Calculated values of surface energy, mean nearest-neighbour distance and ionisation energy are given below for 8 films that contain bismuth. All were obtained with PBE in VASP.

| crystal | crystal structure | film | surface energy (J/m²) | mean nearest-neighbour distance (Å) | ionisation energy (eV) |
|---|---|---|---|---|---|
| TlBiSe2(11-20) | R-3m | 4.3 Å | 0.18 | 2.820 | 4.906 |
| Li2NbBiO6(11-20) | R-3 | 7.9 Å | 0.91 | 1.950 | 7.029 |
| NaBiO2(001) | C2/c | 7.2 Å | 0.35 | 2.217 | 4.369 |
| InBBiAs(11-20) | R3m | 8.3 Å | 0.33 | 2.279 | 4.434 |
| Na2BiSbO4(100) | C2 | 8.8 Å | 0.40 | 2.125 | 5.565 |
| BiSb3Te4S2(010) | Cm | 8.3 Å | 0.18 | 2.672 | 5.048 |
| NaBiF4(11-20) | R-3m | 4.1 Å | 0.21 | 2.224 | 6.865 |
| Ga2BiP(11-20) | R3m | 6.3 Å | 0.35 | 2.485 | 4.573 |

If the table is divided, the 3 crystals that contain oxygen give a mean surface energy of 0.55 J/m², and the others give 0.25 J/m². A higher surface energy mostly goes with a smaller mean nearest-neighbour distance. The tendency does not hold for Ga2BiP(11-20) compared with NaBiF4(11-20). With surface energy values of 0.35 J/m² and 0.21 J/m², their mean nearest-neighbour distances are 2.485 Å and 2.224 Å, so the mean nearest-neighbour distance of Ga2BiP(11-20) is larger.